Carbon-doped crystals and their substitution energy, change in volume per atom and distance to the site's neighbours

We calculated the substitution energy, change in volume per atom and distance to the site's neighbours of 11 carbon-doped crystals with PBE, using VASP 6.6.1, and collected the results in the table.

```
crystal     crystal structure                     defect  substitution energy (eV)  change in volume (%)  mean distance to neighbours (Å)
MoP                   WC type  C-doped, cell of 36 atoms                       2.2                  −1.5                            2.351
Ga2PN                   P-4m2  C-doped, cell of 32 atoms                       1.8                   0.1                            2.030
TaNbN2                  P-6m2  C-doped, cell of 36 atoms                       0.9                   0.2                            2.204
Co                        fcc  C-doped, cell of 27 atoms                       2.1                   0.5                            2.563
Al2GaN3                  P3m1  C-doped, cell of 48 atoms                       3.6                   0.5                            1.966
InN                 rock salt  C-doped, cell of 32 atoms                       2.7                   0.6                            2.353
AlGa2In3N6                 Cm  C-doped, cell of 36 atoms                       3.1                   0.6                            2.052
HfTiN                    Cmmm  C-doped, cell of 24 atoms                       1.8                   0.7                            2.208
BN                   wurtzite  C-doped, cell of 36 atoms                       4.2                   0.8                            1.587
Ta3Al3N8                 R-3m  C-doped, cell of 28 atoms                       3.9                   0.9                            2.112
AlGa2N3                  P3m1  C-doped, cell of 24 atoms                       4.1                   1.3                            1.980
```

There is a clear tendency in the table. Crystals whose substitution energy is higher usually have a change in volume per atom that is larger. C-doped HfTiN and C-doped Al2GaN3 break the rule: C-doped Al2GaN3 has a higher substitution energy (3.6 eV against 1.8 eV) and still a smaller change in volume per atom (0.5 % against 0.7 %). Likewise, C-doped MoP has a higher substitution energy than C-doped TaNbN2 (2.2 eV and 0.9 eV), while its change in volume per atom is smaller (−1.5 % and 0.2 %).